**Computed data for crystals of space group P4mm that contain silver: net spin moment per atom and Fermi velocity**

The table lists the calculated net spin moment per atom and Fermi velocity of 8 crystals of space group P4mm that contain silver, obtained with PBE in VASP.

```
crystal   net moment per atom (μB)  mean Fermi velocity (×10⁵ m/s)
MnCdNiAg                     1.013                             4.0
MnInNiAg                     0.971                             3.4
MnGaNiAg                     0.808                             3.6
Co2CuAg                      0.793                             3.7
MnAlNiAg                     0.778                             3.8
AlCoAgPt                     0.298                             2.7
TiAlCoAg                     0.179                             2.9
TiCoNiAg                     0.037                             2.6
```

Crystals with a higher Fermi velocity tend to have a larger net spin moment per atom. Compared with MnInNiAg, MnAlNiAg has the higher Fermi velocity (3.8 ×10⁵ m/s against 3.4 ×10⁵ m/s), yet its net spin moment per atom is smaller, at 0.778 μB against 0.971 μB. Going down the group in MnAlNiAg 0.778 μB, MnGaNiAg 0.808 μB, MnInNiAg 0.971 μB, with only one element replaced, the net spin moment per atom increases throughout.